Each of the 6 films with (001) faces in the table was calculated with r2SCAN+D3(BJ) in GPAW 26.7.0, and the columns give the resulting electron affinity, minimum direct gap and ionisation energy. Before these calculations, all structures had been relaxed with PBE.

| crystal | crystal structure | film | electron affinity (eV) | minimum direct gap (eV) | ionisation energy (eV) |
|---|---|---|---|---|---|
| Na2InCuP2(001) | – | 7 Å, Na at the surface | 1.8 | 0.46 | 2.25 |
| Li2InCuP2(001) | – | 7 Å, Li at the surface | 2.6 | 1.00 | 3.52 |
| GaN(001) | rock salt | 8.5 Å | 4.3 | 1.97 | 4.90 |
| Hg(001) | bcc | 9.4 Å | 4.2 | 1.73 | 5.19 |
| Li2CO3(001) | C2/c | 8.7 Å | 0.6 | 5.92 | 6.39 |
| GeO2(001) | Pbcn | 9.7 Å | 5.2 | 2.80 | 7.93 |

The minimum direct gap ranges from 0.46 eV for Na2InCuP2(001) to 5.92 eV for Li2CO3(001). Crystals with a higher ionisation energy mostly have a larger minimum direct gap as well, though not without exception. Compare Hg(001) and GaN(001): the ionisation energy is 5.19 eV for Hg(001) and 4.90 eV for GaN(001), yet the minimum direct gap of Hg(001), 1.73 eV, is smaller than that of GaN(001), 1.97 eV.